The following table summarizes the volume per atom and band gap of 7 crystals of three elements, as calculated with the unnamed plane-wave code at the r2SCAN+rVV10 level. Unlike the other columns, the mean atomic mass is determined by the composition alone and was not calculated.

| crystal | structure | volume per atom (Å³) | mean atomic mass (u) | band gap (eV) |
|---|---|---|---|---|
| BaAlGe | P-6m2 | 28.11 | 79.0 | 0.00 |
| Bi2Te2Se | R-3m | 32.98 | 150.4 | 0.51 |
| CaMgF4 | R-3m | 11.54 | 23.4 | 7.29 |
| ScAlH6 | Fm-3m | 11.90 | 9.7 | 2.71 |
| Cs2TlF3 | P-6m2 | 24.90 | 87.9 | 1.28 |
| CaSiH6 | R-3 | 8.42 | 9.3 | 2.21 |
| Al2GaN3 | Imm2 | 10.69 | 27.6 | 3.82 |

Of all entries, Bi2Te2Se shows the largest volume per atom (32.98 Å³) and CaSiH6 the smallest (8.42 Å³). A larger volume per atom is generally accompanied by a higher mean atomic mass, although the trend is not strict. An exception is found for ScAlH6 and Al2GaN3. The volume per atom of ScAlH6 is larger (11.90 Å³ against 10.69 Å³), yet its mean atomic mass is lower (9.7 u against 27.6 u).